We calculate the density and volume per atom of 10 crystals of two elements with rPW86PBE in ABACUS and collect the values in the table below. The mean atomic mass does not come from the calculations. It follows from the formula.

\begin{tabular}{lrrr}
\hline
crystal & mean atomic mass (u) & density (g/cm³) & volume per atom (Å³) \\
\hline
PbTe (rock salt) & 167.40 & 7.417 & 37.48 \\
Ag2S (antifluorite) & 82.60 & 6.427 & 21.34 \\
CdTe (zinc blende) & 120.00 & 5.254 & 37.93 \\
SnSe2 (CdI2 type) & 92.22 & 5.241 & 29.22 \\
CsBr (CsCl type) & 106.41 & 4.147 & 42.61 \\
ZnS (zinc blende) & 48.72 & 3.897 & 20.76 \\
SiC (zinc blende) & 20.05 & 3.088 & 10.78 \\
CaF2 (fluorite) & 26.02 & 3.085 & 14.01 \\
NaCl (rock salt) & 29.22 & 2.069 & 23.45 \\
KCl (rock salt) & 37.27 & 1.987 & 31.15 \\
\hline
\end{tabular}

Crystals with a larger volume per atom mostly have a higher mean atomic mass as well. Compare CsBr with PbTe: CsBr has the larger volume per atom (42.61 Å³ versus 37.48 Å³) but the lower mean atomic mass (106.41 u versus 167.40 u). A further counterexample comes from NaCl and ZnS. The volume per atom of NaCl (23.45 Å³) exceeds that of ZnS (20.76 Å³), yet NaCl has a mean atomic mass of 29.22 u, which is lower than the 48.72 u of ZnS.